Calculations with MACE-MPA-0, run in MACE, provide the volume per atom and maximum zone-centre phonon frequency without LO shift of the 12 crystals that contain tantalum listed below. Unlike the other columns, the mean atomic mass is determined by the formula alone and was not calculated.

\begin{tabular}{lrrrr}
\hline
crystal & structure & volume per atom (Å³) & max. phonon at Γ, no LO shift (cm⁻¹) & mean atomic mass (u) \\
\hline
Ta3W4 & C2/m & 16.90 & 189.59 & 182.60 \\
ZrTa & R-3m & 20.45 & 79.43 & 136.09 \\
Ta2WMoP4 & Pmm2 & 14.76 & 288.67 & 95.70 \\
NaTa2BiO6 & Fm-3m & 13.09 & 793.94 & 68.99 \\
TaMo3N4 & P-6m2 & 10.29 & 595.05 & 65.60 \\
TaNbSi4 & P2 & 14.56 & 395.73 & 64.37 \\
LuScTa2O8 & C2 & 11.68 & 791.16 & 59.15 \\
SrNdTaZnO6 & F-43m & 13.04 & 838.32 & 57.42 \\
Ti4TaC5 & I4/mmm & 10.38 & 641.96 & 43.25 \\
Li2TaNbO6 & Pmm2 & 13.00 & 841.89 & 38.37 \\
KTaAl2O6 & P4mm & 11.89 & 807.73 & 37.00 \\
ScTaAl2O7 & Cmmm & 11.02 & 933.56 & 35.62 \\
\hline
\end{tabular}

Of all the entries, ScTaAl2O7 shows the highest maximum zone-centre phonon frequency without LO shift (933.56 cm⁻¹) and ZrTa the lowest (79.43 cm⁻¹). As a rule, those crystals whose maximum zone-centre phonon frequency without LO shift is higher have a mean atomic mass that is lower. Not every pair follows the trend. NaTa2BiO6, whose maximum zone-centre phonon frequency without LO shift is higher than that of TaNbSi4 (793.94 cm⁻¹ versus 395.73 cm⁻¹), has a mean atomic mass of 68.99 u, which is higher than the 64.37 u found for TaNbSi4. For the 6 crystals that contain oxygen, the maximum zone-centre phonon frequency without LO shift averages 834.43 cm⁻¹. The other crystals have a mean value of 365.07 cm⁻¹.